## Sheets that contain selenium: band gap, electron affinity and ionisation energy

For 6 sheets that contain selenium the band gap, electron affinity and ionisation energy were computed with revPBE+D3(BJ), using CP2K, and the results are listed below. For the structures themselves, a relaxation with PBE+D3(BJ) was done first, and these calculations start from it.

| crystal | form | band gap (eV) | electron affinity (eV) | ionisation energy (eV) |
|---|---|---|---|---|
| GeSnSe4 | single layer | 0.29 | 5.512 | 5.800 |
| In6Te2Se3S | single layer | 1.63 | 4.098 | 5.709 |
| BiSbSe3 | single layer | 0.89 | 4.693 | 5.584 |
| GeAsSe | 3 layers | 1.58 | 3.852 | 5.429 |
| GaSe | turned 180°, Se over Ga | 1.56 | 3.847 | 5.412 |
| BiSb3Te4Se2 | single layer | 0.78 | 4.201 | 4.981 |

In6Te2Se3S has the largest band gap, at 1.63 eV, while GeSnSe4 has the smallest, at 0.29 eV. If you compare band gaps and electron affinities, the crystals with the larger band gaps mostly have the smaller electron affinities. In6Te2Se3S goes against this. Its band gap is larger than that of GaSe (1.63 eV against 1.56 eV), yet its electron affinity is larger (4.098 eV against 3.847 eV).